Table of formation energy, mean nearest-neighbour distance and density for crystals of space group P-3m1

Here 7 crystals of space group P-3m1 are listed with formation energy, mean nearest-neighbour distance and density. These values were calculated in SevenNet with SevenNet-0. Mean atomic masses come from the chemical formula alone.

| crystal | formation energy (eV/atom) | mean atomic mass (u) | mean nearest-neighbour distance (Å) | density (g/cm³) |
|---|---|---|---|---|
| SrZn2P2 | -0.7062 | 56 | 2.60 | 4.446 |
| LaYSc2O6 | -3.5367 | 41 | 2.13 | 4.711 |
| SrZn2As2 | -0.6696 | 74 | 2.70 | 5.280 |
| ScAlIn2O4 | -2.2311 | 46 | 2.12 | 5.482 |
| SrZn2N2 | -0.3037 | 49 | 2.27 | 5.916 |
| Ba2ReGeO6 | -2.0934 | 63 | 2.18 | 6.999 |
| In3Ni2 | -0.1585 | 92 | 2.67 | 8.467 |

In most pairs of crystals, the one with the higher formation energy also has the larger mean nearest-neighbour distance. Compare ScAlIn2O4 with LaYSc2O6. The formation energy of ScAlIn2O4 is higher: -2.2311 eV/atom against -3.5367 eV/atom. The mean nearest-neighbour distance of ScAlIn2O4 is smaller: 2.12 Å against 2.13 Å. Along SrZn2N2 -0.3037 eV/atom, SrZn2P2 -0.7062 eV/atom, SrZn2As2 -0.6696 eV/atom, one element moves down its group. The formation energy goes up at some steps and down at others.